The volume per atom, maximum atomic spin moment and formation energy given here for 9 crystals of three elements were calculated, with PBE as the method and VASP as the code. Keep in mind that the mean atomic mass comes from the formula alone, not from the calculations.

| crystal | structure | volume per atom (Å³) | max. spin moment of an atom (μB) | formation energy (eV/atom) | mean atomic mass (u) |
|---|---|---|---|---|---|
| FeMoGe | Pnma | 13.6 | 0.00 | -0.06 | 74.8 |
| TaNiC2 | Pnma | 9.7 | 0.00 | 0.30 | 65.9 |
| Ni2GeBi | Amm2 | 17.2 | 0.00 | -0.06 | 99.7 |
| V3PbC | Pm-3m | 13.8 | 0.00 | 0.02 | 74.4 |
| FeHSe2 | Pnnm | 14.3 | 0.81 | -0.10 | 53.7 |
| La2Co12P7 | P-6 | 12.5 | 0.84 | -0.74 | 57.2 |
| Zr9Mn4P | Cmcm | 18.7 | 1.77 | -0.25 | 76.6 |
| Mn3IrN | P-4m2 | 11.5 | 2.73 | -0.33 | 74.2 |
| MnPbO2 | R-3m | 14.1 | 3.68 | -1.14 | 73.5 |

In most cases, the crystal with the larger maximum atomic spin moment has the lower formation energy. Compare Zr9Mn4P and La2Co12P7: Zr9Mn4P has a larger maximum atomic spin moment, 1.77 μB against 0.84 μB, and still its formation energy of -0.25 eV/atom is higher than the -0.74 eV/atom of La2Co12P7. For the 3 entries that contain manganese, the maximum atomic spin moment averages 2.73 μB. The remaining entries average 0.28 μB.